## Calculated mean nearest-neighbour distance and density of crystals of space group P3m1 that contain carbon

My calculations with LAK in VASP gave the mean nearest-neighbour distance and density of the 15 crystals of space group P3m1 that contain carbon shown in the table. Unlike the other columns, the mean atomic mass comes from the formula and not from the calculations.

```json
[
  {"crystal": "NbSiC2", "mean nearest-neighbour distance (Å)": 1.970, "mean atomic mass (u)": 36, "density (g/cm³)": 4.8},
  {"crystal": "Si5C3", "mean nearest-neighbour distance (Å)": 1.882, "mean atomic mass (u)": 22, "density (g/cm³)": 3.2},
  {"crystal": "NbWCN", "mean nearest-neighbour distance (Å)": 2.186, "mean atomic mass (u)": 76, "density (g/cm³)": 11.4},
  {"crystal": "SiGe2C", "mean nearest-neighbour distance (Å)": 2.159, "mean atomic mass (u)": 46, "density (g/cm³)": 4.1},
  {"crystal": "HfSi2C3", "mean nearest-neighbour distance (Å)": 1.845, "mean atomic mass (u)": 45, "density (g/cm³)": 5.8},
  {"crystal": "Ge5C", "mean nearest-neighbour distance (Å)": 2.266, "mean atomic mass (u)": 63, "density (g/cm³)": 5.1},
  {"crystal": "SnC", "mean nearest-neighbour distance (Å)": 2.206, "mean atomic mass (u)": 65, "density (g/cm³)": 6.6},
  {"crystal": "ZrSiC2", "mean nearest-neighbour distance (Å)": 1.991, "mean atomic mass (u)": 36, "density (g/cm³)": 4.4},
  {"crystal": "SiC3", "mean nearest-neighbour distance (Å)": 1.657, "mean atomic mass (u)": 16, "density (g/cm³)": 3.3},
  {"crystal": "GeSnC4", "mean nearest-neighbour distance (Å)": 1.828, "mean atomic mass (u)": 40, "density (g/cm³)": 5.6},
  {"crystal": "TiC", "mean nearest-neighbour distance (Å)": 2.057, "mean atomic mass (u)": 30, "density (g/cm³)": 4.3},
  {"crystal": "Si3SnC4", "mean nearest-neighbour distance (Å)": 1.910, "mean atomic mass (u)": 31, "density (g/cm³)": 4.4},
  {"crystal": "VSiC2", "mean nearest-neighbour distance (Å)": 1.913, "mean atomic mass (u)": 26, "density (g/cm³)": 3.9},
  {"crystal": "HfTi2SiC4", "mean nearest-neighbour distance (Å)": 2.001, "mean atomic mass (u)": 44, "density (g/cm³)": 5.4},
  {"crystal": "Ge2Pb3C", "mean nearest-neighbour distance (Å)": 2.588, "mean atomic mass (u)": 130, "density (g/cm³)": 7.2}
]
```

At the top of the range for mean nearest-neighbour distance is Ge2Pb3C with 2.588 Å, and at the bottom is SiC3 with 1.657 Å. As far as I can see, the mean atomic mass tends to be higher where the mean nearest-neighbour distance is larger, with some exceptions. For TiC and HfSi2C3, the relation is reversed. The mean nearest-neighbour distance of TiC is larger (2.057 Å against 1.845 Å), but its mean atomic mass is lower (30 u against 45 u).